# Computed elastic constant C11 and bulk modulus of selected crystals that contain palladium

Each row of the table is one of 12 crystals that contain palladium. The columns give the elastic constant C11 and bulk modulus. All entries were obtained with PBE in Quantum ESPRESSO.

```
crystal               C11 (GPa)  bulk modulus (GPa)
CaPd (CsCl type)             76                  56
Cd3Pd (Cu3Au type)          100                  83
YPdBi (half-Heusler)        124                  79
Al2Pd (antifluorite)        146                 110
Au3Pd (Cu3Au type)          163                 147
CuPd (CsCl type)            179                 159
Cu3Pd (Cu3Au type)          186                 147
ScPd3 (Cu3Au type)          199                 146
PdAs2 (Pa-3)                216                 113
BePd (CsCl type)            242                 176
NiPd (P-3m1)                259                 178
Fe3PdN (Pm-3m)              327                 197
```

No crystal in the table exceeds the bulk modulus of Fe3PdN, which is 197 GPa. None falls below that of CaPd, which is 56 GPa. In most pairs of crystals, the one with the higher bulk modulus also has the higher elastic constant C11. An exception appears with CuPd and PdAs2. With 159 GPa, CuPd has the higher bulk modulus, while PdAs2 has 113 GPa. The elastic constant C11 of CuPd, 179 GPa, is lower than the 216 GPa of PdAs2.